**Calculated elastic constant C11, Poisson's ratio, elastic constant C12 and volume per atom for crystals that contain silicon**

This entry covers 9 crystals that contain silicon. Their elastic constant C11, Poisson's ratio, elastic constant C12 and volume per atom come from PET-OMat-S calculations run in UPET.

```json
[
  {"crystal": "Si3Ge4Sn", "structure": "P-43m", "C11 (GPa)": 106, "Poisson's ratio": 0.2187, "C12 (GPa)": 41.77, "volume per atom (Å³)": 23.7},
  {"crystal": "SiGe9", "structure": "I-4m2", "C11 (GPa)": 124, "Poisson's ratio": 0.1969, "C12 (GPa)": 14.21, "volume per atom (Å³)": 23.5},
  {"crystal": "Si4GeC", "structure": "P3m1", "C11 (GPa)": 153, "Poisson's ratio": 0.2500, "C12 (GPa)": 51.71, "volume per atom (Å³)": 17.3},
  {"crystal": "SiO2", "structure": "R32", "C11 (GPa)": 77, "Poisson's ratio": 0.3128, "C12 (GPa)": 29.54, "volume per atom (Å³)": 16.4},
  {"crystal": "TaW2Si3Ge3", "structure": "I4mm", "C11 (GPa)": 299, "Poisson's ratio": 0.1986, "C12 (GPa)": 138.73, "volume per atom (Å³)": 14.9},
  {"crystal": "TiNiRuSi2", "structure": "I-4m2", "C11 (GPa)": 220, "Poisson's ratio": 0.3462, "C12 (GPa)": 146.77, "volume per atom (Å³)": 14.1},
  {"crystal": "ZrSiC2", "structure": "R3m", "C11 (GPa)": 262, "Poisson's ratio": 0.3408, "C12 (GPa)": 82.75, "volume per atom (Å³)": 13.6},
  {"crystal": "NbMoSiC", "structure": "P3m1", "C11 (GPa)": 286, "Poisson's ratio": 0.3094, "C12 (GPa)": 170.93, "volume per atom (Å³)": 13.3},
  {"crystal": "FeNiSi4", "structure": "R-3m", "C11 (GPa)": 210, "Poisson's ratio": 0.3629, "C12 (GPa)": 114.25, "volume per atom (Å³)": 13.1}
]
```

The highest Poisson's ratio belongs to FeNiSi4, and the lowest to SiGe9. In general, where the volume per atom is larger, the Poisson's ratio is lower, with some exceptions.

Si4GeC and TaW2Si3Ge3 go against this: Si4GeC has a volume per atom of 17.3 Å³ and TaW2Si3Ge3 one of 14.9 Å³, but the Poisson's ratio is 0.2500 for Si4GeC and 0.1986 for TaW2Si3Ge3, so that of Si4GeC is higher. On average, the Poisson's ratio comes to 0.2160 for the 4 crystals that contain germanium and to 0.3344 for the remaining ones.